This table contains 13 point defects in crystals that contain sulfur. Their distance to the site's neighbours and maximum gap near the Fermi level were not taken from experiment but calculated with LDA in CP2K 2026.2.

| crystal | crystal structure | defect | mean distance to neighbours (Å) | max. gap near the Fermi level (eV) |
|---|---|---|---|---|
| ZnAl2S4 | I-4 | 10% Ge | 2.3798 | 1.78 |
| ZnS | zinc blende | As-doped, cell of 32 atoms | 2.3517 | 1.74 |
| NaYS2 | R-3m | 25% Cd | 2.8245 | 1.52 |
| Mg4CdS5 | R3m | 20% I | 3.0354 | 1.15 |
| Mg2InCuS4 | I-42m | Cd-doped, cell of 32 atoms | 2.5129 | 0.77 |
| Ga2SeS | R3m | 7.14% Cd | 2.5297 | 0.76 |
| ZnCu2GeS4 | Pmn2_1 | Si-doped, cell of 32 atoms | 2.1435 | 0.75 |
| MoSeS | P-6m2 | 12.5% P | 2.4137 | 0.41 |
| Cd2HgS3 | Imm2 | Al-doped, −0.75% biaxial strain in the (001) plane, cell of 30 atoms | 2.2737 | 0.41 |
| MoS2 | P6_3/mmc | I-doped, cell of 24 atoms | 2.7856 | 0.32 |
| SnS2 | CdI2 type | Bi-doped, cell of 27 atoms | 2.9223 | 0.26 |
| Pb4SeS3 | Cmmm | 12.5% Al, +1.5% biaxial strain in the (001) plane | 2.7489 | 0.24 |
| Ga4In4Se7S | P3m1 | 25% Zn | 2.3767 | 0.22 |

No clear relation between the maximum gap near the Fermi level and the distance to the site's neighbours is seen in this table.